The table lists the formation energy, mean nearest-neighbour distance and density of 7 crystals that contain vanadium. All values were calculated with PBEsol in the unnamed plane-wave code.

| crystal | structure | formation energy (eV/atom) | mean nearest-neighbour distance (Å) | density (g/cm³) |
|---|---|---|---|---|
| VHgPb3P4 | P-43m | 0.2096 | 2.547 | 6.899 |
| V3Al | Pm-3n | −0.1278 | 2.446 | 5.563 |
| V12Al3Sn | Fm-3 | −0.1280 | 2.427 | 6.113 |
| VGa | Cmcm | −0.1660 | 2.506 | 7.303 |
| VCo2SiGe | Cmcm | −0.2106 | 2.306 | 7.107 |
| VPdPt | Fddd | −0.4612 | 2.660 | 13.938 |
| VGeS4 | I4_1md | −0.4710 | 2.274 | 3.759 |

Among these crystals, VPdPt has the highest density (13.938 g/cm³) and VGeS4 the lowest density (3.759 g/cm³). Crystals with a larger mean nearest-neighbour distance tend to have a higher density as well. V3Al and VCo2SiGe go against this. Although V3Al has the larger mean nearest-neighbour distance of the two (2.446 Å and 2.306 Å), its density of 5.563 g/cm³ is lower than the 7.107 g/cm³ of VCo2SiGe.